Calculated lattice parameters a of crystals of space group F-43m that contain sulfur

Calculations with PBE in VASP were carried out for 16 crystals of space group F-43m that contain sulfur. The table gives the resulting lattice parameters a. The mean atomic mass listed in the table is not a calculated result. It follows directly from the chemical formula.

\begin{tabular}{lrr}
\hline
crystal & mean atomic mass (u) & a (Å) \\
\hline
TiMoS4 & 45.3 & 7.149 \\
HfSeS4 & 64.3 & 7.435 \\
WTeS4 & 73.3 & 7.450 \\
NdS5 & 50.8 & 7.468 \\
VSbS4 & 50.2 & 7.506 \\
PtSeS4 & 67.0 & 7.534 \\
TiSnS4 & 49.1 & 7.564 \\
AsS5 & 39.2 & 7.568 \\
InAsS4 & 53.0 & 7.785 \\
BiSbS4 & 76.5 & 7.798 \\
ScPbS4 & 63.4 & 7.806 \\
As5S & 67.8 & 7.846 \\
CdSeS4 & 53.3 & 7.874 \\
PbTeS4 & 77.2 & 7.902 \\
SiS5 & 31.4 & 8.747 \\
BeCd3S4 & 59.3 & 10.348 \\
\hline
\end{tabular}

For these crystals, knowing the mean atomic mass gives little indication of the lattice parameter a.